### Crystals that contain cobalt compared by densities of states near the Fermi level

The table lists densities of states near the Fermi level for 17 crystals that contain cobalt, calculated at the PBEsol level with FLEUR MaX-R8.1. Mean atomic masses derive from the chemical formulas, not from the calculations.

| crystal | DOS within 0.2 eV of the Fermi level (states/eV per atom) | mean atomic mass (u) |
|---|---|---|
| Nb5Co4W (P4/mmm) | 1.11 | 88.41 |
| TaAlCoRu (P4mm) | 0.56 | 91.98 |
| HfCoB2 (I-4m2) | 0.70 | 64.76 |
| Co3Ge (Cu3Au type) | 1.69 | 62.36 |
| CoNi3 (R-3m) | 1.22 | 58.75 |
| Co2NiCu2 (Immm) | 0.93 | 60.73 |
| Co4Cu (Cm) | 0.98 | 59.86 |
| Co3Ni2Pd (P3m1) | 1.06 | 66.77 |
| TaCo6W (P4/mmm) | 0.92 | 89.80 |
| CoPt (R-3m) | 1.01 | 127.01 |
| Co3Au3Sn2 (Amm2) | 1.17 | 125.64 |
| Al2CoRh (Heusler) | 0.40 | 53.95 |
| FeCoC4 (R-3m) | 0.66 | 27.14 |
| Fe4Co4N (I4/mmm) | 1.01 | 52.57 |
| Mn2CoAu (P4/mmm) | 0.50 | 91.44 |
| AlCoPtRu2 (I4mm) | 1.26 | 96.63 |
| CoRh (Amm2) | 1.44 | 80.92 |

Sorting by density of states near the Fermi level reveals no consistent pattern in the mean atomic mass. Among these crystals, Co3Ge shows the highest density of states near the Fermi level and Al2CoRh the lowest, with 1.69 states/eV per atom and 0.40 states/eV per atom.